The Fermi velocity and formation energy of crystals that contain tin

The following data cover 8 crystals that contain tin. Their Fermi velocity and formation energy were calculated with PBE, using VASP. The mean atomic mass is not a calculated result but follows from the formula.

| crystal | structure | mean Fermi velocity (×10⁵ m/s) | mean atomic mass (u) | formation energy (eV/atom) |
|---|---|---|---|---|
| EuSnPN | P3m1 | 1.56 | 78.9 | -0.0251 |
| ZrGe2Sn | P-4m2 | 3.49 | 88.8 | 0.2387 |
| MoGeSnC | P3m1 | 3.98 | 74.8 | 0.7559 |
| GaIr2Sn | P-6m2 | 5.19 | 143.2 | -0.1853 |
| Ni2AgSn | F-43m | 5.64 | 86.0 | 0.0931 |
| InAgAuSn | P3m1 | 10.15 | 134.6 | -0.1222 |
| GaSn | I-4m2 | 10.99 | 94.2 | 0.0722 |
| AlSn | CsCl type | 13.19 | 72.8 | 0.1938 |

Crystals with a higher formation energy tend to have a lower mean atomic mass. One departure from the tendency involves ZrGe2Sn and EuSnPN. Although ZrGe2Sn has the higher formation energy of the two, at 0.2387 eV/atom against -0.0251 eV/atom, its mean atomic mass of 88.8 u is higher than the 78.9 u of EuSnPN. The highest formation energy in the table belongs to MoGeSnC, at 0.7559 eV/atom, and the lowest to GaIr2Sn, at -0.1853 eV/atom.

These results say nothing about whether each crystal can be synthesised, and some of the structures exist only in theory.